**Densities of states near the Fermi level for crystals that contain aluminium, as calculated**

Calculations with WC in SIESTA give the densities of states near the Fermi level for the 13 crystals that contain aluminium in the table below. We did not relax the structures with the same method: that step had already been done with r2SCAN. The mean atomic mass is not a result of the calculations. It follows directly from the formula of each crystal.

```
crystal            DOS within 0.2 eV of the Fermi level (states/eV per atom)  mean atomic mass (u)
Zr2Al (I4/mcm)                                                          1.13                    70
TiAlNi4 (F-43m)                                                         0.87                    52
TiAl4Co2 (Cm)                                                           0.63                    39
Sc2AlRuO6 (R-3)                                                         0.57                    31
NbAl5AgW2 (Fmm2)                                                        0.55                    78
Al4Co2Ni (Cm)                                                           0.52                    41
AlRuBi2O6 (R-3)                                                         0.46                    64
Zr2AlRh4Sb (R-3m)                                                       0.42                    93
ZnAl6Hg (P4/mmm)                                                        0.36                    53
Ti2AlC (R3m)                                                            0.36                    34
Al5Ag (C2/m)                                                            0.36                    40
TiNbAl6 (C2/m)                                                          0.34                    38
Al6CuRu2 (C2/m)                                                         0.21                    48
```

The density of states near the Fermi level is highest for Zr2Al, at 1.13 states/eV per atom, and lowest for Al6CuRu2, at 0.21 states/eV per atom. Knowing the density of states near the Fermi level of a crystal in this table tells us little about its mean atomic mass. It should be remembered that not all of these crystals are known to be makeable. Calculations of this kind cannot settle that, and some exist only on paper.